### Calculated outward shift of the neighbours, maximum gap near the Fermi level and maximum shift of a host atom of zinc vacancies

The table lists 9 zinc vacancies with their outward shift of the neighbours, maximum gap near the Fermi level and maximum shift of a host atom. We calculate all values with PBEsol in the unnamed plane-wave code.

| crystal | crystal structure | defect | mean outward shift of neighbours (Å) | max. gap near the Fermi level (eV) | max. shift of a host atom (Å) |
|---|---|---|---|---|---|
| Zn7TeSe2S4 | R3m | Zn vacancy (site 4 of 7), cell of 41 atoms | −0.273 | 0.320 | 0.294 |
| Zn2CdSe3 | P6_3mc | Zn vacancy (site 1 of 2), cell of 47 atoms | −0.129 | 0.770 | 0.341 |
| MgZn6Te7 | R3m | Zn vacancy (site 2 of 6), cell of 41 atoms | −0.196 | 0.966 | 0.346 |
| Zn2Cd3TeS4 | I-4m2 | Zn vacancy, cell of 29 atoms | 0.028 | 1.080 | 0.271 |
| Zn3HgS4 | P-4m2 | Zn vacancy (site 1 of 2), +1.2% biaxial strain in the (001) plane, cell of 31 atoms | −0.083 | 1.142 | 0.118 |
| KLaZnH6 | P3m1 | Zn vacancy, cell of 53 atoms | 0.207 | 1.537 | 0.313 |
| Zn2BeTeSe2 | P3m1 | Zn vacancy (next to 4 Se), cell of 23 atoms | −0.116 | 1.582 | 0.155 |
| MgZnSiO4 | Imma | Zn vacancy, cell of 27 atoms | 0.088 | 2.910 | 0.134 |
| ZnF2 | Pbcn | Zn vacancy, cell of 23 atoms | 0.184 | 4.060 | 0.209 |

The outward shift of the neighbours ranges from −0.273 Å for the Zn vacancy in Zn7TeSe2S4 to 0.207 Å for the Zn vacancy in KLaZnH6. The table shows a trend. The maximum gap near the Fermi level is usually larger in crystals whose outward shift of the neighbours is larger. An exception is the Zn vacancy in Zn2Cd3TeS4 against the Zn vacancy in Zn2BeTeSe2: the Zn vacancy in Zn2Cd3TeS4 has the larger outward shift of the neighbours of the two (0.028 Å against −0.116 Å), yet its maximum gap near the Fermi level of 1.080 eV is smaller than that of the Zn vacancy in Zn2BeTeSe2 (1.582 eV). Group the crystals. Those that contain selenium (3 of them) average −0.173 Å in outward shift of the neighbours. The remaining ones average 0.038 Å.